The table below lists Debye temperature, Poisson's ratio, elastic constant C44 and elastic constant C12 for 8 crystals of the CsCl type, calculated with WC in SIESTA.

```
crystal,elastic Debye temperature (K),Poisson's ratio,C44 (GPa),C12 (GPa)
FeRh,415.94,0.327,122.0,186.97
VMn,609.61,0.292,97.4,136.87
HfRu,357.68,0.292,86.6,124.18
LuAg,225.11,0.320,51.1,77.48
ScRu,372.30,0.334,50.0,108.17
YAg,250.63,0.325,42.5,67.24
CaTl,177.32,0.273,30.9,29.50
CsBr,148.39,0.243,9.4,8.63
```

Of all entries, VMn has the highest Debye temperature (609.61 K) and CsBr the lowest (148.39 K). The data show that a higher elastic constant C12 is usually found alongside a higher Debye temperature. An exception is found in VMn and FeRh: the Debye temperature of VMn is higher (609.61 K against 415.94 K), but its elastic constant C12 of 136.87 GPa is lower than the 186.97 GPa of FeRh.